Reading a table of crystals that contain zinc: elastic constant C13 and longitudinal speed of sound

Here 19 crystals that contain zinc are set out with their elastic constant C13 and longitudinal speed of sound. None of these figures is measured: each was computed with PET-OMAD-S in UPET 0.3.1.

```
crystal     structure  C13 (GPa)  longitudinal speed of sound (km/s)
HgZnTe2         P-4m2       38.6                               3.099
ZnCd2TeS2        P3m1       37.7                               3.869
Zn2HgTe2Se      I-4m2       41.9                               3.415
ZnCu2GeTe4      I-42m       44.9                               3.723
CaZnC2O6          R-3       66.2                               6.492
Zn4C3            R-3m      102.4                               5.206
Lu2ScZn9        P-3m1       45.3                               3.922
Zn2CdO3         I-4m2      119.4                               5.208
ZnCdTeSe         P3m1       32.1                               3.533
Zn2AlAgSe4      I-42m       51.5                               4.230
ZnCd2HgTe4      P-4m2       36.5                               3.130
MgZnCd2S4        P3m1       43.3                               4.647
ZnHgS2         P6_3mc       46.1                               3.931
Mg5ZnTe6         P31m       24.6                               3.606
ZnO          wurtzite      106.6                               5.820
ZnNi           P4/mmm      137.9                               5.385
Zn5Te2SeS2      I-4m2       48.8                               4.347
ZnGeP2          I-42d       58.4                               5.824
Zn3BeS4          P3m1       46.0                               5.779
```

Looking down the longitudinal speed of sound column, the values run from 3.099 km/s for HgZnTe2 up to 6.492 km/s for CaZnC2O6. The longitudinal speed of sound and the elastic constant C13 broadly rise together: the crystals with a higher longitudinal speed of sound are, for the most part, those with a higher elastic constant C13. Compare CaZnC2O6 with ZnNi. The longitudinal speed of sound of CaZnC2O6 is higher (6.492 km/s against 5.385 km/s), while its elastic constant C13 is lower (66.2 GPa against 137.9 GPa). A further case runs against the trend. For Mg5ZnTe6 the longitudinal speed of sound is 3.606 km/s and for HgZnTe2 it is 3.099 km/s, so Mg5ZnTe6 has the higher longitudinal speed of sound. Even so, the elastic constant C13 of Mg5ZnTe6, 24.6 GPa, is lower than the 38.6 GPa of HgZnTe2. Compare ZnO and ZnGeP2. Their longitudinal speeds of sound are nearly equal (5.820 km/s and 5.824 km/s), whereas the elastic constant C13 is 106.6 GPa for the one and 58.4 GPa for the other. Splitting the table, the mean longitudinal speed of sound is 5.840 km/s for the 3 crystals that contain oxygen and 4.228 km/s for the remaining ones.